Results for sheets that contain selenium: maximum atomic spin moment, density of states near the Fermi level and work function

Calculations with LDA in GPAW provided the maximum atomic spin moment, density of states near the Fermi level and work function of 7 sheets that contain selenium, which are listed in the table below. The structures were taken from an earlier relaxation with PBE.

```json
[
  {"crystal": "Hf2VSe2S4", "max. spin moment of an atom (μB)": 1.0, "DOS within 0.2 eV of the Fermi level (states/eV per atom)": 0.506, "work function (eV)": 5.9},
  {"crystal": "Zr2VSe2S4", "max. spin moment of an atom (μB)": 1.0, "DOS within 0.2 eV of the Fermi level (states/eV per atom)": 0.505, "work function (eV)": 5.9},
  {"crystal": "ZrHfVSe6", "max. spin moment of an atom (μB)": 1.1, "DOS within 0.2 eV of the Fermi level (states/eV per atom)": 0.543, "work function (eV)": 5.8},
  {"crystal": "HfVSe3S", "max. spin moment of an atom (μB)": 1.1, "DOS within 0.2 eV of the Fermi level (states/eV per atom)": 0.552, "work function (eV)": 5.7},
  {"crystal": "ZrHfMoSe6", "max. spin moment of an atom (μB)": 1.0, "DOS within 0.2 eV of the Fermi level (states/eV per atom)": 0.548, "work function (eV)": 5.5},
  {"crystal": "MnSe", "max. spin moment of an atom (μB)": 1.4, "DOS within 0.2 eV of the Fermi level (states/eV per atom)": 0.605, "work function (eV)": 4.6},
  {"crystal": "CoSe", "max. spin moment of an atom (μB)": 0.3, "DOS within 0.2 eV of the Fermi level (states/eV per atom)": 1.100, "work function (eV)": 4.4}
]
```

Averaged over the 4 crystals that contain vanadium, the work function is 5.8 eV. For the remaining crystals the mean is 4.8 eV. The density of states near the Fermi level and the work function tend to move in opposite directions: where the density of states near the Fermi level is higher, the work function is mostly smaller. The comparison of HfVSe3S with ZrHfMoSe6 departs from the trend: the density of states near the Fermi level is 0.552 states/eV per atom for HfVSe3S and 0.548 states/eV per atom for ZrHfMoSe6, but the work function is 5.7 eV and 5.5 eV, so HfVSe3S has the larger value.